Below you'll find 9 films with (001) faces with their surface energy and mean nearest-neighbour distance. These are calculated values. The method was r2SCAN, run in the unnamed plane-wave code.

| crystal | crystal structure | film | surface energy (J/m²) | mean nearest-neighbour distance (Å) |
|---|---|---|---|---|
| Li2SO4(001) | P2_1/c | 7.9 Å | 0.3 | 1.60 |
| Li2O(001) | Pnma | 5.8 Å | 0.6 | 1.85 |
| LiAgF4(001) | P2_1/c | 12.1 Å | 0.2 | 1.89 |
| Rh2WO6(001) | P4_2/mnm | 9.0 Å | 1.6 | 1.91 |
| ScC(001) | rock salt | 4.6 Å | 1.5 | 2.31 |
| MgNb2S4(001) | Pnnm | 8.4 Å | 1.6 | 2.43 |
| WMo2Si6(001) | C222 | 19.7 Å | 2.0 | 2.52 |
| Ir(001) | fcc | 3.8 Å | 3.1 | 2.58 |
| TiAl4Mo(001) | C2/m | 6.0 Å | 1.8 | 2.67 |

The mean nearest-neighbour distance ranges from 1.60 Å for Li2SO4(001) to 2.67 Å for TiAl4Mo(001). Crystals with a larger mean nearest-neighbour distance mostly have a higher surface energy as well. It is a tendency, not a strict rule. LiAgF4(001) and Li2SO4(001) go against this. LiAgF4(001) has the larger mean nearest-neighbour distance, 1.89 Å against 1.60 Å. Yet its surface energy is lower, 0.2 J/m² against 0.3 J/m². With 1.89 Å and 1.91 Å, LiAgF4(001) and Rh2WO6(001) are close in mean nearest-neighbour distance. In surface energy they are not, at 0.2 J/m² against 1.6 J/m².